Calculated values (HSEsol, the unnamed code) of the maximum gap near the Fermi level and maximum atomic spin moment are listed for 8 point defects in crystals that contain nitrogen. Structural relaxation was done separately, with PBE.

```
crystal     crystal structure                                                                         defect  max. gap near the Fermi level (eV)  max. spin moment of an atom (μB)
SiGeSnN4                   Pm                                                     Al-doped, cell of 28 atoms                                2.34                             0.206
Ge3N4                  P6_3/m                                      N vacancy (site 1 of 2), cell of 41 atoms                                2.06                             0.053
AlN                  wurtzite                                               H interstitial, cell of 37 atoms                                1.63                             0.472
Al3Ga2InN6                 P1                                     Ga vacancy (site 2 of 2), cell of 35 atoms                                1.35                             0.520
GaN                  wurtzite  Ga-on-N antisite, +0.75% biaxial strain in the (0001) plane, cell of 36 atoms                                0.98                             0.232
Zn2GeSnN4                  Pc                                     Zn vacancy (site 2 of 2), cell of 31 atoms                                0.87                             0.497
GaInN2                    R3m                                                   In vacancy, cell of 27 atoms                                0.87                             0.655
ScIn2N3                Cmc2_1                                                   Sc vacancy, cell of 23 atoms                                0.69                             0.655
```

The largest maximum gap near the Fermi level belongs to Al-doped SiGeSnN4, at 2.34 eV. The smallest belongs to the Sc vacancy in ScIn2N3, at 0.69 eV. Maximum gap near the Fermi level and maximum atomic spin moment mostly run opposite: a larger maximum gap near the Fermi level usually means a smaller maximum atomic spin moment. This does not hold for Al-doped SiGeSnN4 and the N vacancy in Ge3N4. The maximum gap near the Fermi level of Al-doped SiGeSnN4, 2.34 eV, exceeds the 2.06 eV of the N vacancy in Ge3N4, but the maximum atomic spin moment of Al-doped SiGeSnN4 is larger: 0.206 μB against 0.053 μB. For the 3 crystals that contain germanium, the maximum gap near the Fermi level averages 1.76 eV. For the remaining crystals it averages 1.10 eV.